### Table of computed Young's modulus, elastic constant C12, Poisson's ratio and density of states near the Fermi level for crystals that contain platinum

For 9 crystals that contain platinum, the Young's modulus, elastic constant C12, Poisson's ratio and density of states near the Fermi level given here were obtained from calculations with PBEsol, performed in VASP.

| crystal | structure | Young's modulus (GPa) | C12 (GPa) | Poisson's ratio | DOS within 0.2 eV of the Fermi level (states/eV per atom) |
|---|---|---|---|---|---|
| PtW3 | Pm-3n | 302.2 | 174.4 | 0.3444 | 0.90 |
| MgTaPt2 | P4/mmm | 246.8 | 81.3 | 0.2724 | 0.38 |
| Co3PtSi4 | R3 | 235.1 | 172.6 | 0.3328 | 0.43 |
| Pt5Mo | P-62m | 213.4 | 221.0 | 0.3807 | 1.18 |
| AuPt3 | Cu3Au type | 176.4 | 229.2 | 0.3859 | 1.05 |
| Al3Pt | Pm-3n | 131.0 | 115.5 | 0.3412 | 0.32 |
| Al4CuPt | P4/mmm | 120.5 | 78.5 | 0.3300 | 0.36 |
| LiIn2Pt | Heusler | 94.6 | 89.5 | 0.3413 | 0.25 |
| In2Pt | antifluorite | 84.8 | 88.8 | 0.3705 | 0.38 |

The values of the density of states near the Fermi level span the interval between 0.25 states/eV per atom, found for LiIn2Pt, and 1.18 states/eV per atom, found for Pt5Mo. The elastic constant C12 and the density of states near the Fermi level vary largely in the same direction: a higher elastic constant C12 usually coincides with a higher density of states near the Fermi level. One deviation concerns Al3Pt and MgTaPt2. The elastic constant C12 is higher for Al3Pt, at 115.5 GPa against 81.3 GPa, but the density of states near the Fermi level of Al3Pt, 0.32 states/eV per atom, is lower than that of MgTaPt2, 0.38 states/eV per atom.